Table of net spin moment per atom and density of states near the Fermi level for films with (111) faces

The net spin moment per atom and density of states near the Fermi level of 6 films with (111) faces were calculated with PW91, using FLEUR, and are collected in the table. All structures were first relaxed using PBE.

| crystal | crystal structure | film | net moment per atom (μB) | DOS within 0.2 eV of the Fermi level (states/eV per atom) |
|---|---|---|---|---|
| Fe3Pt(111) | – | 9 Å, Fe at the surface | 2.20 | 1.2 |
| Mn3Fe3Pt2(111) | – | 9 Å, Mn at the surface | 2.51 | 1.1 |
| Co(111) | fcc | 16.2 Å | 1.66 | 1.1 |
| Fe3Ni3Pt2(111) | – | 9 Å, Ni at the surface | 1.45 | 1.0 |
| Co3Cu(111) | Cu3Au type | 6.1 Å | 1.31 | 0.9 |
| Co2Ir4P3(111) | – | 10 Å, Co at the surface | 0.25 | 0.9 |

The largest net spin moment per atom belongs to Mn3Fe3Pt2(111) (2.51 μB) and the smallest to Co2Ir4P3(111) (0.25 μB). Where the net spin moment per atom is larger, the density of states near the Fermi level is mostly higher too. The tendency does not hold for Mn3Fe3Pt2(111) and Fe3Pt(111). Although Mn3Fe3Pt2(111) has the larger net spin moment per atom of the two (2.51 μB, 2.20 μB), its density of states near the Fermi level of 1.1 states/eV per atom is lower than the 1.2 states/eV per atom of Fe3Pt(111). The 3 crystals that contain iron have a mean net spin moment per atom of 2.05 μB. The others average 1.07 μB.